For 9 films with (110) faces that contain cobalt, the surface energy and net spin moment per atom were calculated with PBEsol using VASP, and the results are given below.

```
crystal       crystal structure   film  surface energy (J/m²)  net moment per atom (μB)
Co3Ni(110)               P4/mmm  5.2 Å                   2.91                       1.5
Mn2AlCo(110)              F-43m  4.0 Å                   2.78                       2.1
FeCo(110)             CsCl type  7.9 Å                   2.63                       2.2
MnCo3(110)               P4/mmm  3.9 Å                   2.49                       2.2
Co2Pd(110)               I4/mmm  9.2 Å                   2.31                       1.3
CoCu2(110)               I4/mmm  5.2 Å                   2.14                       0.6
CoCuPt2(110)               Pmmm  8.6 Å                   1.92                       0.7
Al2CoCu(110)             P4/mmm  8.0 Å                   1.79                       0.0
CoCuAg2(110)               P4mm  5.8 Å                   1.40                       0.4
```

A mean net spin moment per atom of 0.4 μB is obtained for the 4 crystals that contain copper, compared with 1.9 μB for the others. For most crystals in the table, a higher surface energy is accompanied by a larger net spin moment per atom. One deviation is found for Co3Ni(110) and MnCo3(110). The surface energy is 2.91 J/m² for Co3Ni(110) and 2.49 J/m² for MnCo3(110), while the net spin moment per atom is 1.5 μB and 2.2 μB, so the net spin moment per atom of Co3Ni(110) is smaller despite its higher surface energy.